Band gaps of crystals of three elements

Below you'll find the band gaps of 8 crystals of three elements. Everything was calculated in VASP 6.6.1 at the rSCAN level. For the structures, we started from ones relaxed with PBE. Just to be clear, the mean atomic mass comes from the formula, not from the calculations.

```
crystal           band gap (eV)  mean atomic mass (u)
Ge3Sn2Te5 (C2/m)          0.161                109.33
Hf6TaSi7 (C2/m)           0.000                103.46
Mg2GeSe3 (P-3m1)          1.258                 59.69
CoPtSe2 (R-3m)            0.000                102.99
CaSO4 (Pmn2_1)            6.270                 22.69
TaVN2 (Imm2)              0.000                 64.98
Zn3In2Ni3 (Pmm2)          0.000                 75.23
MgSiO3 (C2/m)             5.119                 20.08
```

Crystals with a larger band gap mostly have a lower mean atomic mass. Ge3Sn2Te5 and TaVN2 don't follow the trend. The band gap of Ge3Sn2Te5 is 0.161 eV, that of TaVN2 0.000 eV, yet Ge3Sn2Te5 has the higher mean atomic mass: 109.33 u against 64.98 u.